## Cohesive energies of crystals of two elements

The cohesive energies shown here were obtained from PBE+D4 calculations in the unnamed plane-wave code for 6 crystals of two elements. The mean atomic mass followed from the formula and was therefore not one of the calculated results.

```
crystal           cohesive energy (eV/atom)  mean atomic mass (u)
AlB2 (AlB2 type)                       5.69                 16.20
ZrB2 (AlB2 type)                       7.57                 37.61
CoSi2 (fluorite)                       5.64                 38.37
RuAl (CsCl type)                       6.21                 64.03
CsCl (CsCl type)                       3.18                 84.18
CoSb (NiAs type)                       4.54                 90.35
```

Crystals with a higher mean atomic mass tended to have a lower cohesive energy. ZrB2 and AlB2 went against this. With 37.61 u, ZrB2 had a higher mean atomic mass than AlB2, which had 16.20 u. Even so, the cohesive energy of ZrB2, 7.57 eV/atom, was higher than that of AlB2, 5.69 eV/atom. The cohesive energy ranged from 3.18 eV/atom for CsCl to 7.57 eV/atom for ZrB2.